Calculations with PET-OMAD-S in UPET 0.3.1 were carried out for 14 point defects in crystals that contain nitrogen, and the resulting distance to the site's neighbours and change in volume per atom are tabulated below.

| crystal | crystal structure | defect | mean distance to neighbours (Å) | change in volume (%) |
|---|---|---|---|---|
| Ti2N | rutile | 25% Hf | 2.1942 | 6.49 |
| TaWMoN3 | P3m1 | Cl-doped, cell of 24 atoms | 2.3986 | 4.79 |
| NbMoN2 | Pmm2 | 12.5% Sb | 2.3615 | 2.40 |
| Zr2CN | Pm | 12.5% Cl | 2.4775 | 2.35 |
| Al3Ga2InN6 | Cm | Mg-doped, cell of 24 atoms | 2.0269 | 1.46 |
| ScInN2 | C2 | Sn-doped, cell of 36 atoms | 2.2377 | 0.56 |
| Ti4MoN5 | C2/m | C-doped, cell of 30 atoms | 2.0506 | 0.37 |
| TaNb2V3N6 | P-6m2 | 5.56% C | 2.1901 | 0.30 |
| Ti2CN | C2/m | 12.5% O | 2.1872 | 0.23 |
| TaNbN2 | Pmm2 | 6.25% O | 2.2453 | 0.16 |
| HfTiN2 | P-3m1 | 16.7% Ta | 2.1932 | -0.73 |
| NbN | WC type | 12.5% Mo | 2.1849 | -0.99 |
| Zr2HfN3 | P-3m1 | 12.5% Ta | 2.2269 | -1.06 |
| Ba3N | P6_3/mcm | La-doped, cell of 24 atoms | 2.3170 | -2.19 |

For the crystals listed here, the distance to the site's neighbours cannot be predicted from the change in volume per atom in any clear way. For the 4 crystals that contain titanium, the distance to the site's neighbours averages 2.1563 Å. The remaining crystals average 2.2666 Å.